Listed below are 18 crystals that contain niobium with their elastic constant C13, elastic constant C12 and mean nearest-neighbour distance. All values were calculated with PBE, using CP2K.

| crystal | C13 (GPa) | C12 (GPa) | mean nearest-neighbour distance (Å) |
|---|---|---|---|
| YNbGe2O8 (I-4) | 112.1 | 153 | 1.865 |
| NaLiTaNbO6 (R3) | 41.5 | 45 | 1.974 |
| NbO2 (rutile) | 166.7 | 232 | 2.038 |
| Ta2NbN3 (P-6) | 150.8 | 199 | 2.082 |
| NbMoN2 (P-6m2) | 195.6 | 171 | 2.203 |
| TaNbN2 (P-6m2) | 133.4 | 201 | 2.226 |
| Sr2NbSbO6 (P4/mmm) | 53.3 | 67 | 2.235 |
| NbN (WC type) | 131.6 | 205 | 2.236 |
| HfNbN2 (P4/mmm) | 125.3 | 277 | 2.237 |
| Ba2HfNbO6 (P4/mmm) | 89.2 | 86 | 2.254 |
| TaNbS8 (P422) | 16.0 | 34 | 2.284 |
| LiNbCl3 (P6_3/mmc) | 11.0 | 32 | 2.386 |
| TaNbP2 (P-6m2) | 146.3 | 113 | 2.542 |
| Nb3V3As2 (R32) | 125.9 | 127 | 2.545 |
| LiNbBr3 (P6_3/mmc) | 9.1 | 30 | 2.551 |
| NbAs (WC type) | 128.6 | 91 | 2.646 |
| NbW2 (I4/mmm) | 167.2 | 165 | 2.768 |
| NbGe2 (I4/mmm) | 67.6 | 110 | 2.796 |

A higher elastic constant C12 tends to go with a higher elastic constant C13, though not in every case. Not every pair follows the tendency. HfNbN2 has a higher elastic constant C12 than NbW2 (277 GPa and 165 GPa), but its elastic constant C13 is lower (125.3 GPa and 167.2 GPa). At the top of the range in elastic constant C13 stands NbMoN2, with 195.6 GPa. At the bottom stands LiNbBr3, with 9.1 GPa. The 3 crystals that contain lithium have a mean elastic constant C13 of 20.5 GPa. The others average 120.6 GPa. These calculations say nothing about whether each crystal can be made. Some have only ever existed on paper.